## Surface energy and work function across films with (001) faces

Using VASP 6.6.1 and PBE, the surface energy and work function were calculated for 10 films with (001) faces, as listed in the table below.

| crystal | crystal structure | film | surface energy (J/m²) | work function (eV) |
|---|---|---|---|---|
| Sc2Pt(001) | Pnma | 16.5 Å | 1.25 | 3.07 |
| Cu(001) | fcc | 14.5 Å | 1.42 | 4.51 |
| RhRu(001) | C2/m | 4.6 Å | 2.56 | 4.68 |
| Al2Ga(001) | C2/m | 4.7 Å | 0.67 | 4.27 |
| WGe(001) | P2_13 | 5.0 Å | 1.44 | 4.49 |
| TaAsP(001) | P2/m | 4.0 Å | 1.89 | 4.25 |
| IrO2(001) | rutile | 4.8 Å | 2.52 | 4.89 |
| Al4Ni(001) | I4/m | 3.9 Å | 0.95 | 4.15 |
| Nb(001) | bcc | 6.6 Å | 2.57 | 3.61 |
| PtGe(001) | Pnma | 9.2 Å | 1.06 | 4.63 |

The largest work function belongs to IrO2(001), and the smallest to Sc2Pt(001). In this table, the surface energy and the work function show no clear relation. With a surface energy of 2.52 J/m², IrO2(001) is very close to Nb(001) at 2.57 J/m². In work function, however, the two are well apart, at 4.89 eV and 3.61 eV.